# Comparing films with (110) faces by work function and density of states near the Fermi level

Here are 15 films with (110) faces with their work function and density of states near the Fermi level. Every value comes from an rSCAN calculation run in GPAW. The structures themselves were not relaxed in these calculations. That step had been done earlier with PBEsol.

```
crystal        crystal structure                    film  work function (eV)  DOS within 0.2 eV of the Fermi level (states/eV per atom)
Al2Cu(110)          antifluorite                  10.1 Å                 4.6                                                       0.32
Li2AlAg(110)               F-43m                  11.0 Å                 3.9                                                       0.36
NiMo(110)                 P4/mmm                   9.2 Å                 4.4                                                       0.92
WMoSi4(110)                 Cmme                   7.8 Å                 4.9                                                       0.40
BaGe5(110)                  Imma                   4.2 Å                 4.2                                                       0.28
Fe2CoPt(110)                Pmmm                   6.3 Å                 5.0                                                       0.65
BeCo(110)              CsCl type                   3.6 Å                 4.9                                                       0.73
NbRh(110)                      –  8 Å, Rh at the surface                 4.5                                                       1.10
Ga2Cu(110)          antifluorite                  10.2 Å                 4.6                                                       0.30
TaAlCuIr(110)                  –  8 Å, Ta at the surface                 4.4                                                       0.53
Au(110)                        –  9 Å, Au at the surface                 5.0                                                       0.30
MnGaCo2(110)             Heusler                   6.0 Å                 4.8                                                       0.94
CoSi2(110)              fluorite                   9.4 Å                 5.1                                                       0.54
Al4Cu(110)                  Immm                   9.0 Å                 4.0                                                       0.37
InP(110)               rock salt                   7.7 Å                 5.0                                                       0.28
```

There is no clear trend linking density of states near the Fermi level and work function among these crystals.